Formation energy and density of states at the Fermi level across crystals of two elements

The table lists the formation energy and density of states at the Fermi level of 11 crystals of two elements, calculated with PBE+D3(BJ) in VASP.

| crystal | structure | formation energy (eV/atom) | DOS at the Fermi level (states/eV per atom) |
|---|---|---|---|
| InAs | P4/nmm | 0.0221 | 0.170 |
| PtSe2 | CdI2 type | -0.3822 | 0.260 |
| GaTe | rock salt | -0.2406 | 0.379 |
| GaAs | NiAs type | -0.0215 | 0.406 |
| PtSe2 | P6_3/mmc | 0.0226 | 0.500 |
| Bi7Br3 | C2/m | -0.1875 | 0.507 |
| In2Te3 | Immm | -0.2139 | 0.520 |
| NbTe2 | CdI2 type | -0.4206 | 0.658 |
| TaS2 | P6_3/mmc | -1.1643 | 0.817 |
| ZrCl | wurtzite | -0.9338 | 1.315 |
| CrBr2 | CdI2 type | -0.8209 | 1.456 |

The density of states at the Fermi level ranges from 0.170 states/eV per atom for InAs to 1.456 states/eV per atom for CrBr2. A higher formation energy tends to go with a lower density of states at the Fermi level. PtSe2 (P6_3/mmc) and PtSe2 (CdI2 type) go against this tendency: PtSe2 (P6_3/mmc) has the higher formation energy (0.0226 eV/atom against -0.3822 eV/atom), yet its density of states at the Fermi level is higher (0.500 states/eV per atom against 0.260 states/eV per atom).